# How crystals that contain chlorine compare in mean nearest-neighbour distance and band gap

What follows are the calculated mean nearest-neighbour distance and band gap of 16 crystals that contain chlorine. The method was PBE, and the program was Quantum ESPRESSO 7.5.

| crystal | structure | mean nearest-neighbour distance (Å) | band gap (eV) |
|---|---|---|---|
| CsCaCl3 | cubic perovskite | 2.96 | 5.341 |
| CsSrCl3 | Cmcm | 3.02 | 5.242 |
| Y2BrClO2 | P4mm | 2.53 | 4.748 |
| K2BrCl | R-3m | 3.24 | 4.470 |
| LiCl | CsCl type | 2.84 | 4.390 |
| Li4H3Cl | Pm-3m | 2.26 | 4.053 |
| TlCl | rock salt | 3.26 | 2.547 |
| K3Cd2Cl7 | I4/mmm | 2.78 | 2.460 |
| Cd3Br3ClF2 | Fmm2 | 2.42 | 1.909 |
| CdHSeCl | P6_3mc | 2.14 | 1.681 |
| Cs2Au2I3Cl3 | Fmm2 | 2.78 | 0.666 |
| CuCl | zinc blende | 2.35 | 0.516 |
| Rb2ZrWCl6 | P-3m1 | 2.74 | 0.401 |
| Na2NCl | P-6m2 | 2.39 | 0.000 |
| Ni4HCl | P2/m | 1.89 | 0.000 |
| V4HCl | P-1 | 2.15 | 0.000 |

In most cases, the crystals with the larger band gap also show the larger mean nearest-neighbour distance. Compare Li4H3Cl with Cs2Au2I3Cl3. The band gap is 4.053 eV for Li4H3Cl and 0.666 eV for Cs2Au2I3Cl3. The mean nearest-neighbour distance is 2.26 Å for Li4H3Cl and 2.78 Å for Cs2Au2I3Cl3. So Li4H3Cl has the larger band gap but the smaller mean nearest-neighbour distance.

Computing a crystal's properties does not show that it can be made. Several of these crystals exist only on paper.